Calculations with LDA in VASP gave the formation energy, Fermi velocity and density of states near the Fermi level of 15 crystals that contain tellurium, which are collected in the table.

```
crystal  structure  formation energy (eV/atom)  mean Fermi velocity (×10⁵ m/s)  DOS within 0.2 eV of the Fermi level (states/eV per atom)
CeTe     CsCl type                     -1.1641                             1.0                                                      4.115
Cr3Te        Fm-3m                      0.4328                             2.5                                                      1.250
Cd2TeSe       R-3m                     -0.3356                             5.2                                                      0.320
HfTe2    CdI2 type                     -0.8163                             5.6                                                      0.312
LiBTe2        P3m1                      0.0407                             4.0                                                      0.337
CeTe     rock salt                     -1.2806                             1.0                                                      3.736
CuSbTe2       P3m1                      0.1398                             4.3                                                      0.475
PdTeSe        P3m1                     -0.3710                             6.4                                                      0.425
CdSnTeS     P4/mmm                     -0.3060                             8.0                                                      0.174
SmTe     rock salt                     -1.6851                             0.5                                                      5.014
PdPTe           Cm                     -0.2071                             7.6                                                      0.425
PtTe2    CdI2 type                     -0.4211                             5.9                                                      0.407
NiPtTe2        R3m                     -0.2504                             7.0                                                      0.501
YCoTeSe       P3m1                     -0.8964                             3.1                                                      0.684
CdPbTe2       R-3m                     -0.3005                             5.3                                                      0.158
```

Among these crystals the density of states near the Fermi level is highest for SmTe (5.014 states/eV per atom) and lowest for CdPbTe2 (0.158 states/eV per atom). As a tendency, the crystals whose Fermi velocity is higher show a lower density of states near the Fermi level. An exception is found in PdPTe and CdPbTe2: the Fermi velocity of PdPTe is higher (7.6 ×10⁵ m/s against 5.3 ×10⁵ m/s), but its density of states near the Fermi level of 0.425 states/eV per atom is higher than the 0.158 states/eV per atom of CdPbTe2. Likewise, NiPtTe2 has the higher Fermi velocity when compared with Cd2TeSe, with 7.0 ×10⁵ m/s against 5.2 ×10⁵ m/s. Its density of states near the Fermi level is nevertheless higher: 0.501 states/eV per atom for NiPtTe2 and 0.320 states/eV per atom for Cd2TeSe.